Here are 11 point defects in crystals that contain aluminium, each with its change in volume per atom, substitution energy and distance to the site's neighbours. The numbers come from calculations with PBEsol, run in GPAW.

```
crystal,crystal structure,defect,change in volume (%),substitution energy (eV),mean distance to neighbours (Å)
Al3BAs4,Amm2,"Ge-doped, cell of 32 atoms",3.2,-1.05,2.58
Al2Ru,I4/mmm,"Ir-doped, −0.5% biaxial strain in the (001) plane, cell of 27 atoms",0.0,-0.02,2.78
TaNbAl6,C2/m,"Ga-doped, cell of 24 atoms",0.0,0.00,2.82
Al,P6_3/mmc,"Ge-doped, +2% biaxial strain in the (0001) plane, cell of 36 atoms",0.2,0.32,2.88
TiAl4Ag2Mo,P4/mmm,"Ta-doped, cell of 32 atoms",0.9,0.39,2.73
Al3In2AsP4,Imm2,"Hf-doped, cell of 30 atoms",-0.1,0.51,2.53
Ga3AlAs4,Pmm2,"Zn-doped, cell of 32 atoms",-0.4,0.68,2.43
GaAlAs2,P3m1,"Cd-doped, cell of 36 atoms",0.8,1.10,2.59
MgAlB4,Immm,"Ga-doped, cell of 24 atoms",1.2,1.33,2.45
Al2AsP,R3m,"Ge-doped, +0.5% biaxial strain in the (0001) plane, cell of 28 atoms",-0.1,1.72,2.45
AlIn3P4,R3m,"Fe-doped, cell of 32 atoms",-0.6,2.34,2.36
```

Look down the table, and a pattern appears. A higher substitution energy generally goes with a smaller distance to the site's neighbours. The tendency does not hold for Ge-doped Al and Ge-doped Al3BAs4. Of the two, Ge-doped Al has the higher substitution energy, at 0.32 eV compared with −1.05 eV. But its distance to the site's neighbours of 2.88 Å is larger than the 2.58 Å of Ge-doped Al3BAs4.

On average, the distance to the site's neighbours is 2.45 Å for the 3 crystals that contain phosphorus. For the rest, it is 2.66 Å. The distance to the site's neighbours is largest for Ge-doped Al (2.88 Å) and smallest for Fe-doped AlIn3P4 (2.36 Å).